Calculated elastic constant C13 and elastic constant C33 for crystals that contain tin

This record gives calculated elastic constant C13 and elastic constant C33 for 7 crystals that contain tin. The calculations were run in CP2K 2026.2 with PBE+D3(BJ).

| crystal | C13 (GPa) | C33 (GPa) |
|---|---|---|
| SnO2 (rutile) | 117.71 | 357.39 |
| AuSn (NiAs type) | 60.72 | 157.26 |
| CdSnSbP (R3m) | 20.40 | 77.72 |
| InSn (NiAs type) | 38.50 | 61.16 |
| RbSnIBr2 (P4/mmm) | 5.06 | 46.60 |
| Na2InSn (P6_3/mmc) | 7.75 | 43.30 |
| GeSnP2 (R3m) | 3.35 | 31.89 |

A higher elastic constant C13 mostly went together with a higher elastic constant C33. The trend did not hold for InSn compared with CdSnSbP. Although InSn had the higher elastic constant C13 (38.50 GPa versus 20.40 GPa), its elastic constant C33 (61.16 GPa) was lower than that of CdSnSbP (77.72 GPa). The elastic constant C13 was highest for SnO2 (117.71 GPa) and lowest for GeSnP2 (3.35 GPa).